13 films that contain arsenic are listed below with their density of states near the Fermi level and work function. All values were calculated with PBEsol in VASP.

```
crystal,crystal structure,film,DOS within 0.2 eV of the Fermi level (states/eV per atom),work function (eV)
BeGeAsP(11-20),R3m,5.6 Å,0.27,5.44
TaAsO(010),P2_1/c,8.4 Å,0.35,4.39
PtAs2(001),–,"11 Å, As at the surface",0.42,4.67
Ta2WAsN2(10-10),–,"9 Å, As at the surface",0.42,4.70
AlGa2As3(001),–,"8 Å, Ga at the surface",0.44,4.88
Pd4As4TeSe3(110),–,"9 Å, Te at the surface",0.47,4.79
Mn2AgPdAs2(001),P-4m2,19.5 Å,0.50,4.09
CoCuSbAs(11-20),P3m1,7.6 Å,0.54,4.69
LaNi2As2(101),I4/mmm,3.8 Å,0.70,4.49
Ni3SbAs2(10-10),–,"9 Å, Sb at the surface",0.70,4.50
ThCo2As2(100),–,"8 Å, Co at the surface",0.73,4.07
BaPdAs(11-20),–,"9 Å, Pd at the surface",0.78,3.33
In2WMoAs2(100),C2/m,18.7 Å,0.83,4.11
```

- BeGeAsP(11-20) sits at the bottom in density of states near the Fermi level with 0.27 states/eV per atom. In2WMoAs2(100) sits at the top with 0.83 states/eV per atom.
- In most cases, the work function is smaller where the density of states near the Fermi level is higher.
- Pd4As4TeSe3(110) runs against this: its density of states near the Fermi level is higher than that of TaAsO(010) (0.47 states/eV per atom against 0.35 states/eV per atom), yet its work function is larger (4.79 eV against 4.39 eV).
- Likewise, LaNi2As2(101) has a higher density of states near the Fermi level than Mn2AgPdAs2(001) (0.70 states/eV per atom, 0.50 states/eV per atom), and still its work function of 4.49 eV is larger than the 4.09 eV found for Mn2AgPdAs2(001).